Shear modulus, bulk modulus and lattice parameter c across a set of crystals of space group C2/m

This table covers 8 crystals of space group C2/m. For each crystal it gives shear modulus, bulk modulus and lattice parameter c. The values come from rev-vdW-DF2 calculations run in CP2K 2026.2.

\begin{tabular}{lrrr}
\hline
crystal & shear modulus (GPa) & bulk modulus (GPa) & c (Å) \\
\hline
CdPbS2 & 27.35 & 60.0 & 7.00 \\
TiSnSe4 & 15.94 & 35.0 & 6.72 \\
PtSnSe3S & 23.94 & 39.2 & 6.57 \\
PtMoSe4 & 26.19 & 47.9 & 6.55 \\
PtReS4 & 35.86 & 57.9 & 6.31 \\
PtMoS4 & 32.30 & 53.9 & 6.21 \\
GeSeS & 19.85 & 36.9 & 6.16 \\
InSe & 14.45 & 25.5 & 4.65 \\
\hline
\end{tabular}

Crystals with a higher bulk modulus mostly have a higher shear modulus as well. The tendency does not hold for every pair. For CdPbS2, the bulk modulus is higher than for PtReS4 (60.0 GPa and 57.9 GPa), but the shear modulus is lower (27.35 GPa and 35.86 GPa).

Of all crystals in the table, PtReS4 has the highest shear modulus, with 35.86 GPa. InSe has the lowest, with 14.45 GPa. Consider the 5 crystals that contain selenium. Their shear modulus averages 20.07 GPa. The remaining crystals average 31.84 GPa.